The calculations used PBE as implemented in CP2K. They were carried out for 7 crystals that contain chromium. The table gives the resulting maximum atomic spin moment and effective hole mass. Structures were not relaxed in this step. They had been relaxed beforehand with PBEsol. The mean atomic mass was taken from the formula. The calculations do not affect it.

```
crystal	structure	max. spin moment of an atom (μB)	hole mass (mₑ)	mean atomic mass (u)
Mn3CrAgO8	C2/m	2.9	2.38	35
Ca2CrHgS4	P4/mmm	3.6	0.14	58
TaNbCr2O8	Imm2	3.0	1.84	42
Sr2CrHgS4	P4/mmm	3.7	0.19	70
LiCrPBr	P3m1	3.3	1.15	42
Ba2CrHgS4	P4/mmm	3.8	0.26	82
CrBiO3	R32	3.0	0.78	62
```

No crystal in the table exceeds the effective hole mass of Mn3CrAgO8, which is 2.38 mₑ. None falls below that of Ca2CrHgS4, which is 0.14 mₑ. The table shows a tendency. A larger effective hole mass usually comes with a smaller maximum atomic spin moment. Compare Ba2CrHgS4 with Ca2CrHgS4. Ba2CrHgS4 has the larger effective hole mass of the two, 0.26 mₑ against 0.14 mₑ. Its maximum atomic spin moment is still larger, 3.8 μB against 3.6 μB. This pair is an exception.